### Films that contain magnesium: band gap and ionisation energy

This entry recorded the band gap and ionisation energy of 19 films that contain magnesium. All values were calculated at the HSE06 level with VASP. Structural relaxation had been carried out earlier with a different method, PBE.

\begin{tabular}{lrrrr}
\hline
crystal & crystal structure & film & band gap (eV) & ionisation energy (eV) \\
\hline
MgSiP2(010) & Pna2\_1 & 8.1 Å & 2.32 & 6.098 \\
LiMgH3(11-20) & R3c & 9.9 Å & 4.02 & 6.100 \\
Mg5Se2S3(11-20) & R3m & 8.2 Å & 3.98 & 6.976 \\
MgZnO2(11-20) & R-3m & 7.6 Å & 2.30 & 5.692 \\
MgCd2O3(11-20) & P3m1 & 7.0 Å & 2.31 & 6.463 \\
MgSiN2(010) & Pna2\_1 & 6.5 Å & 3.86 & 6.251 \\
Mg5Te2S3(100) & I-4m2 & 6.4 Å & 2.75 & 5.739 \\
MgGeN2(11-20) & P3m1 & 9.7 Å & 1.90 & 5.650 \\
Mg6SiGeSn(100) & Imm2 & 9.2 Å & 0.88 & 4.019 \\
MgZrN2(11-20) & R-3m & 9.7 Å & 2.35 & 4.533 \\
Mg2ZnCdO4(010) & Cm & 5.1 Å & 3.19 & 6.606 \\
MgO(10-10) & P6\_3/mmc & 9.1 Å & 4.45 & 6.380 \\
Mg3Bi2(11-20) & P-3m1 & 9.4 Å & 0.47 & 4.324 \\
MgPbO2(100) & P4/nmm & 9.6 Å & 2.30 & 5.658 \\
CaMg2Bi2(11-20) & P-3m1 & 9.6 Å & 1.06 & 4.367 \\
Mg4TeSe3(11-20) & R3m & 6.5 Å & 3.14 & 6.249 \\
MgSnAs2(110) & I-42d & 8.7 Å & 1.48 & 5.587 \\
Mg2TeS(010) & Cm & 4.3 Å & 3.84 & 6.628 \\
Mg2AsI(11-20) & R3m & 4.4 Å & 2.57 & 5.688 \\
\hline
\end{tabular}

The crystals with the higher ionisation energy generally also had the larger band gap. An exception was MgCd2O3(11-20): its ionisation energy of 6.463 eV was higher than the 6.100 eV of LiMgH3(11-20), yet its band gap, 2.31 eV, was smaller than that of LiMgH3(11-20), 4.02 eV. MgO(10-10) showed the largest band gap in the table (4.45 eV), while the smallest band gap, 0.47 eV, was found for Mg3Bi2(11-20).